# Density, shear modulus, volume per atom and Debye temperature of crystals of space group Pmc2_1

The table lists the density, shear modulus, volume per atom and Debye temperature of 16 crystals of space group Pmc2_1. All values were calculated with PET-OMat-S in UPET.

| crystal | density (g/cm³) | shear modulus (GPa) | volume per atom (Å³) | elastic Debye temperature (K) |
|---|---|---|---|---|
| ZnCdSe2 | 5.235 | 19.54 | 26.622 | 216 |
| HfWO5 | 5.902 | 30.06 | 17.780 | 285 |
| HfTiPb2N4 | 8.360 | 33.21 | 17.300 | 257 |
| ZrCoGe2 | 7.453 | 41.79 | 16.454 | 311 |
| Pt2WSi3 | 12.096 | 88.39 | 15.062 | 364 |
| NiIrGe2 | 11.087 | 61.57 | 14.835 | 320 |
| CoPdGe2 | 8.701 | 54.12 | 14.820 | 339 |
| TiWSi2 | 8.247 | 91.30 | 14.492 | 453 |
| VPdSi2 | 6.139 | 63.04 | 14.438 | 438 |
| NiIrSiGe | 10.399 | 71.95 | 14.038 | 363 |
| Al4FeOs | 7.172 | 74.48 | 13.661 | 447 |
| Ni2SiGe | 7.025 | 55.98 | 12.889 | 402 |
| CoNiSiGe | 7.141 | 69.47 | 12.692 | 445 |
| LiMnSnO4 | 4.964 | 49.26 | 11.688 | 461 |
| FeCoNi | 8.683 | 65.40 | 11.058 | 409 |
| B2PN | 3.180 | 212.17 | 8.693 | 1297 |

At 212.17 GPa, the shear modulus of B2PN is the highest in the set. The shear modulus of ZnCdSe2 is the lowest, at 19.54 GPa. Where the Debye temperature is higher, the shear modulus is usually higher too. The tendency does not hold for LiMnSnO4 and Pt2WSi3. Although the Debye temperature of LiMnSnO4 is higher (461 K against 364 K), its shear modulus is lower (49.26 GPa against 88.39 GPa).

Some of these crystals exist only on paper. The calculations do not show whether all of them can be made.